**Table of c-axis Drude plasma energy and Fermi velocity for crystals that contain silver**

The table lists c-axis Drude plasma energy and Fermi velocity for 7 crystals that contain silver, calculated at the PBE level with VASP.

\begin{tabular}{lrr}
\hline
crystal & c-axis Drude plasma energy (eV) & mean Fermi velocity (×10⁵ m/s) \\
\hline
TiCo2Ag (P-6m2) & 3.39 & 3.148 \\
TiAl2Ag (P-6m2) & 2.11 & 3.698 \\
TiTaAg2 (P4/mmm) & 4.04 & 4.158 \\
Co2CuAg (P3m1) & 5.46 & 4.518 \\
NiCu2Ag (P4mm) & 5.75 & 4.669 \\
Al3Ag (R-3m) & 9.50 & 10.054 \\
CdAg (WC type) & 8.61 & 12.528 \\
\hline
\end{tabular}

CdAg has the highest Fermi velocity in the table (12.528 ×10⁵ m/s), and TiCo2Ag has the lowest Fermi velocity (3.148 ×10⁵ m/s). In general, the Fermi velocity is higher where the c-axis Drude plasma energy is higher.

Compare TiCo2Ag with TiAl2Ag: the c-axis Drude plasma energy is 3.39 eV against 2.11 eV, while the Fermi velocity is 3.148 ×10⁵ m/s against 3.698 ×10⁵ m/s, so the Fermi velocity of TiCo2Ag is lower despite its higher c-axis Drude plasma energy. The mean Fermi velocity is 3.668 ×10⁵ m/s for the 3 crystals that contain titanium and 7.942 ×10⁵ m/s for all others.